The volume per atom, formation energy and band gap on the k-point mesh of crystals of space group R-3

None of the values in this table are measured. The volume per atom, formation energy and band gap on the k-point mesh of these 9 crystals of space group R-3 come from PBE+U calculations carried out in VASP 6.6.1. A gap below 0.1 eV counts as zero.

```
crystal	volume per atom (Å³)	formation energy (eV/atom)	gap on the k-point mesh (eV)
NaCoAsO4	14.2	-1.78	2.19
SrV2Co2O8	12.7	-2.26	2.44
CaV2Ni2O8	11.9	-2.19	3.25
LuCo6AgO8	11.5	-1.42	0.88
MnNi6Ag6O14	11.2	-0.85	0.00
Mn6MoO12	10.8	-1.96	0.13
V7MnO12	10.6	-2.31	0.00
MgV3Mn4O12	10.6	-2.25	0.00
CrPtB2O6	9.6	-2.09	0.00
```

You will see that volume per atom and band gap on the k-point mesh tend to rise together: where the volume per atom is larger, the band gap on the k-point mesh is mostly larger as well. The tendency does not hold everywhere. Take NaCoAsO4 and CaV2Ni2O8: NaCoAsO4 has the larger volume per atom, 14.2 Å³ against 11.9 Å³, but its band gap on the k-point mesh of 2.19 eV is smaller than the 3.25 eV of CaV2Ni2O8.